We tabulate the Poisson's ratio, volume per atom and Young's modulus for 9 crystals of space group P6_3mc. Every entry was calculated. The method is r2SCAN+D3(BJ), and the program is VASP.

```
crystal  Poisson's ratio  volume per atom (Å³)  Young's modulus (GPa)
NiSe2               0.34                18.442                  58.29
ReTeS               0.27                20.635                  67.89
In2TeSe             0.26                32.830                  33.80
TiSe2               0.26                22.190                  54.29
Al2TeSe             0.25                28.010                  41.53
NiO2                0.25                 9.715                 128.12
Ga2TeSe             0.23                27.404                  47.42
MoTeS               0.21                21.141                  94.17
WTeS                0.19                21.218                 100.66
```

The volume per atom mostly falls as the Young's modulus grows. A few crystals may break this pattern. Compare WTeS with NiSe2. The Young's modulus is higher for WTeS, at 100.66 GPa against 58.29 GPa. The volume per atom of WTeS, 21.218 Å³, is nevertheless larger than that of NiSe2, 18.442 Å³.